The values in the table were not taken from experiment but calculated with PBE+D3(BJ) in VASP 6.6.1: they gave the maximum gap near the Fermi level and change in volume per atom of 14 point defects in crystals that contain selenium.

| crystal | crystal structure | defect | max. gap near the Fermi level (eV) | change in volume (%) |
|---|---|---|---|---|
| ZrHfSeS3 | P3m1 | Te-doped, cell of 24 atoms | 0.40 | 3.117 |
| Sn4Se3S5 | Pm | I-doped, cell of 24 atoms | 0.61 | 2.889 |
| Se | P3_221 | Te-doped, cell of 27 atoms | 0.29 | 1.339 |
| Bi3Te2Se | P3m1 | Cl-doped, cell of 36 atoms | 0.25 | 1.002 |
| W4TeSe7 | P3m1 | I-doped, cell of 36 atoms | 0.38 | 0.802 |
| HfSe2 | CdI2 type | 5.56% Br, −0.75% biaxial strain in the (0001) plane | 0.31 | 0.527 |
| W4Se5S3 | P3m1 | Mo-doped, cell of 36 atoms | 0.72 | -0.046 |
| W2SeS3 | P-6m2 | Cl-doped, cell of 36 atoms | 0.49 | -0.115 |
| Mo4SeS7 | Pm | 7.14% As | 0.41 | -0.336 |
| W3MoTe2Se6 | Pmm2 | I-doped, cell of 24 atoms | 0.58 | -0.426 |
| MoSeS | P-6m2 | Cl-doped, cell of 36 atoms | 0.26 | -0.537 |
| ZrSeS | P3m1 | Cl-doped, cell of 27 atoms | 0.54 | -0.540 |
| GaInTeSe | R3m | Sb-doped, −2.4% biaxial strain in the (0001) plane, cell of 28 atoms | 0.41 | -1.350 |
| Mo2TeSe3 | Pmm2 | 8.33% As | 0.30 | -1.518 |

Of all entries, Mo-doped W4Se5S3 had the largest maximum gap near the Fermi level (0.72 eV) and Cl-doped Bi3Te2Se the smallest maximum gap near the Fermi level (0.25 eV). Knowing the maximum gap near the Fermi level of a crystal in this set did not tell us much about its change in volume per atom. The 4 crystals that contain tungsten had a mean maximum gap near the Fermi level of 0.54 eV, against 0.38 eV for the rest.